**Effective hole masses of crystals that contain gallium**

Table 1 gives calculated values of effective hole masses for 11 crystals that contain gallium. The calculations used r2SCAN+D4 and were run in VASP. Before these calculations, all structures had been relaxed with r2SCAN+D3(BJ). The mean atomic mass is included for reference. It is obtained from the formula rather than computed.

```
crystal       structure  hole mass (mₑ)  mean atomic mass (u)
AlGa2BN4           Pmm2            1.49                  29.2
Ga4Se3S              Cm            0.36                  68.5
Ga6Se5S              Cm            0.34                  70.4
GaInSeS              Cm            0.34                  73.9
Ga5In3Se6S2        P3m1            0.35                  76.9
Ga4Te2SeS            Cm            0.35                  80.6
GaIn3Se3S            Cm            0.30                  85.4
Ga3InTe2SeS          Cm            0.37                  86.3
Ga2In2Te2SeS         Cm            0.26                  91.9
Ga3In3Te2Se4         Cm            0.27                  93.7
GaIn3Te2SeS          Cm            0.24                  97.6
```

The effective hole mass ranges from 0.24 mₑ for GaIn3Te2SeS to 1.49 mₑ for AlGa2BN4. Crystals with a higher mean atomic mass tend to have a smaller effective hole mass. One exception concerns Ga3InTe2SeS and Ga6Se5S. Of the two, Ga3InTe2SeS has the higher mean atomic mass, at 86.3 u compared with 70.4 u. Its effective hole mass of 0.37 mₑ is nevertheless larger than the 0.34 mₑ found for Ga6Se5S. Crystals that contain indium number 7 in this table. Their mean effective hole mass is 0.30 mₑ, compared with 0.64 mₑ for the others.